# Net spin moment per atom, degree of spin polarisation near the Fermi level, formation energy and density of states near the Fermi level of crystals that contain ruthenium

Each of the 9 crystals that contain ruthenium in this table has its net spin moment per atom, degree of spin polarisation near the Fermi level, formation energy and density of states near the Fermi level given, calculated with PBE in Quantum ESPRESSO.

| crystal | net moment per atom (μB) | degree of spin polarisation (%) | formation energy (eV/atom) | DOS within 0.2 eV of the Fermi level (states/eV per atom) |
|---|---|---|---|---|
| Al2CuPtRu2 (P4mm) | 0.24 | 1.67 | -0.3341 | 0.59 |
| NaLaRu2O6 (Amm2) | 0.14 | 2.37 | -1.6552 | 0.53 |
| TaNbCoRu5 (Pmm2) | 0.03 | 7.01 | -0.1585 | 1.15 |
| CoIr2Ru (C2/m) | 0.35 | 8.75 | 0.0318 | 1.16 |
| Ru2Ge3 (I4/mmm) | 0.20 | 12.75 | -0.0378 | 0.65 |
| CoRuSi2 (P2_1) | 0.23 | 18.61 | -0.5770 | 0.41 |
| Al2FeRuO6 (C2/m) | 0.29 | 21.27 | -1.0704 | 0.57 |
| CoNi2RuSi4 (Pm) | 0.03 | 27.86 | -0.5173 | 0.40 |
| LuAg2RuO4 (C2/m) | 0.12 | 91.25 | -1.4055 | 0.42 |

Crystals with a higher density of states near the Fermi level mostly have a higher formation energy too. CoNi2RuSi4 and NaLaRu2O6 are one counterexample. The density of states near the Fermi level of NaLaRu2O6 (0.53 states/eV per atom) is higher than that of CoNi2RuSi4 (0.40 states/eV per atom), but the formation energy of NaLaRu2O6 (-1.6552 eV/atom) is lower than that of CoNi2RuSi4 (-0.5173 eV/atom). The density of states near the Fermi level ranges from 0.40 states/eV per atom for CoNi2RuSi4 up to 1.16 states/eV per atom for CoIr2Ru.